Distance to the site's neighbours and density of states near the Fermi level across arsenic-doped crystals that contain germanium

Each row is one of 17 arsenic-doped crystals that contain germanium. The columns give distance to the site's neighbours and density of states near the Fermi level. Every value was calculated with PBEsol, using VASP 6.6.1.

```
crystal      crystal structure                      defect  mean distance to neighbours (Å)  DOS within 0.4 eV of the Fermi level (states/eV per atom)
Ti4AlGeC2                P-6m2  As-doped, cell of 32 atoms                             2.88                                                      0.404
ScAgGe                   P-62m  As-doped, cell of 27 atoms                             2.79                                                      0.282
Si2GeSnC2                I-4m2  As-doped, cell of 30 atoms                             2.00                                                      0.132
Ta6SiGe                   Pm-3  As-doped, cell of 32 atoms                             2.87                                                      0.893
Pd6SiGe2                   P-6  As-doped, cell of 27 atoms                             2.53                                                      0.190
Hf3Rh3Si2Ge                P-6  As-doped, cell of 27 atoms                             2.62                                                      0.573
YAl2Ge2                  P-3m1  As-doped, cell of 30 atoms                             2.57                                                      0.316
SnGeSiC                    R3m  As-doped, cell of 28 atoms                             2.14                                                      0.153
Hf2Ge                   I4/mcm  As-doped, cell of 24 atoms                             2.77                                                      0.426
LiAlGe            half-Heusler  As-doped, cell of 48 atoms                             2.62                                                      0.094
Ge3Sn                     P3m1  As-doped, cell of 36 atoms                             2.62                                                      0.158
ZrTiSi2Ge2                  C2  As-doped, cell of 36 atoms                             2.96                                                      0.330
WSiGe                     I4mm  As-doped, cell of 27 atoms                             2.68                                                      0.218
Ti3GeC2               P6_3/mmc  As-doped, cell of 48 atoms                             2.89                                                      0.319
Pt2SiGe                   Pmma  As-doped, cell of 32 atoms                             2.57                                                      0.225
Si7Ge                       R3  As-doped, cell of 32 atoms                             2.44                                                      0.196
Si5GeC4                     Cm  As-doped, cell of 30 atoms                             2.30                                                      0.142
```

Sorting by density of states near the Fermi level roughly sorts by distance to the site's neighbours too. The crystals with a higher density of states near the Fermi level mostly show a larger distance to the site's neighbours. As-doped Si7Ge goes against this trend. Its density of states near the Fermi level is higher than that of As-doped LiAlGe, 0.196 states/eV per atom against 0.094 states/eV per atom. Yet its distance to the site's neighbours is smaller, 2.44 Å against 2.62 Å. One more case is As-doped Hf3Rh3Si2Ge against As-doped ScAgGe. For density of states near the Fermi level, As-doped Hf3Rh3Si2Ge has 0.573 states/eV per atom and As-doped ScAgGe has 0.282 states/eV per atom. For distance to the site's neighbours, As-doped Hf3Rh3Si2Ge has 2.62 Å and As-doped ScAgGe has 2.79 Å. As-doped Hf3Rh3Si2Ge thus combines the higher density of states near the Fermi level with the smaller distance to the site's neighbours. As-doped ZrTiSi2Ge2 has the largest distance to the site's neighbours in the table: 2.96 Å. As-doped Si2GeSnC2 has the smallest: 2.00 Å. A mean distance to the site's neighbours of 2.25 Å holds for the 3 crystals that contain tin. The remaining ones average 2.68 Å.